For 13 sheets that contain tin I computed the electron affinity, minimum direct gap and ionisation energy with LDA in PySCF. The table gives the results. Before these calculations, the structures were relaxed with rev-vdW-DF2.

| crystal | form | electron affinity (eV) | minimum direct gap (eV) | ionisation energy (eV) |
|---|---|---|---|---|
| SnSb2Te4 | parallel, Te over Sb | 4.55 | 0.429 | 4.978 |
| Sn4TeSe2S | 2 layers | 4.01 | 0.535 | 4.402 |
| GeSnTe2 | single layer | 4.02 | 0.743 | 4.750 |
| GeSnSb4Te8 | single layer | 4.43 | 0.775 | 4.955 |
| Sn2AsBr | 2 layers | 5.15 | 0.865 | 5.518 |
| PtSn3Se8 | single layer | 5.16 | 0.933 | 6.055 |
| GeSnBi4Te8 | single layer | 4.53 | 0.983 | 5.192 |
| Sn2SeS | single layer | 3.75 | 1.143 | 4.823 |
| PtSnSe2S2 | single layer | 4.77 | 1.257 | 5.566 |
| PbSnS2 | 2 layers | 3.25 | 1.260 | 4.312 |
| SnPbO2 | 4 layers | 4.28 | 1.660 | 5.060 |
| GeSnO2 | single layer | 4.08 | 2.133 | 5.683 |
| SnO | 2 layers | 3.74 | 2.184 | 4.855 |

As a tendency, I see a larger electron affinity in the crystals whose ionisation energy is higher. Compared with SnSb2Te4, GeSnO2 has a higher ionisation energy (5.683 eV against 4.978 eV) and still an electron affinity that is smaller (4.08 eV against 4.55 eV). Averaged over the 4 crystals that contain sulfur, the electron affinity is 3.94 eV, against 4.44 eV for the rest.